Crystals of space group I4_1/a that contain oxygen: lattice parameter c and volume per atom

Calculated values of lattice parameter c and volume per atom are given for 11 crystals of space group I4_1/a that contain oxygen. The calculations used MACE-MPA-0+D3(BJ) in MACE.

```
crystal   c (Å)  volume per atom (Å³)
BiVO4    11.680                 12.87
ThGeO4   11.447                 12.72
LuVO4    10.999                 11.46
ZrSnO4   10.674                 11.74
ZrSiO4   10.668                 10.09
ZrGeO4   10.625                 10.70
ZrTiO4   10.604                 11.00
HfSnO4   10.554                 11.44
ZrHfO4   10.468                 11.31
HfGeO4   10.446                 10.39
HfSiO4   10.438                  9.76
```

On the whole, the volume per atom rises with the lattice parameter c. ZrSiO4 and ZrHfO4 run against this: ZrSiO4 has the larger lattice parameter c (10.668 Å against 10.468 Å), yet its volume per atom is smaller, 10.09 Å³ against 11.31 Å³.